For 18 crystals of two elements, we calculated the density and mean nearest-neighbour distance with rev-vdW-DF2, using CP2K. The results are collected in the table that follows. Only the mean atomic mass does not come from the calculations, since it is determined by the formula.

| crystal | structure | mean atomic mass (u) | density (g/cm³) | mean nearest-neighbour distance (Å) |
|---|---|---|---|---|
| CO2 | Pnma | 15 | 1.66 | 1.182 |
| NbAs2 | C2/m | 81 | 7.28 | 2.632 |
| Ti3C2 | P-3m1 | 34 | 4.66 | 2.098 |
| HfAu2 | I4/mmm | 191 | 17.31 | 2.896 |
| GePb | wurtzite | 140 | 6.96 | 2.784 |
| VB2 | P6/mmm | 24 | 5.16 | 1.914 |
| ZrOs | CsCl type | 141 | 13.30 | 2.837 |
| Nb3Al | Pm-3n | 76 | 7.25 | 2.674 |
| TiO2 | Pbcn | 27 | 4.27 | 1.878 |
| BN | P-6m2 | 12 | 2.32 | 1.451 |
| GaSb | wurtzite | 96 | 5.28 | 2.692 |
| GeSe | Pnma | 76 | 5.22 | 2.597 |
| GaN | zinc blende | 42 | 5.89 | 1.972 |
| HgTe | P3_221 | 164 | 8.48 | 2.798 |
| LuMg | CsCl type | 100 | 6.54 | 3.202 |
| GeO2 | Pbcn | 35 | 6.04 | 1.898 |
| SiO2 | P3_221 | 20 | 2.69 | 1.628 |
| Ga2Pt | antifluorite | 112 | 10.28 | 2.599 |

Of all the crystals in the table, LuMg has the largest mean nearest-neighbour distance, at 3.202 Å, and CO2 has the smallest, at 1.182 Å. Crystals with a higher mean atomic mass tend to have a larger mean nearest-neighbour distance as well.

Compare HgTe and LuMg: the mean atomic mass is higher for HgTe (164 u, against 100 u), while the mean nearest-neighbour distance is smaller (2.798 Å, against 3.202 Å). Ga2Pt and Nb3Al also go against the trend. Although Ga2Pt has the higher mean atomic mass of the two (112 u versus 76 u), the mean nearest-neighbour distance of Ga2Pt is smaller: 2.599 Å, compared with 2.674 Å for Nb3Al.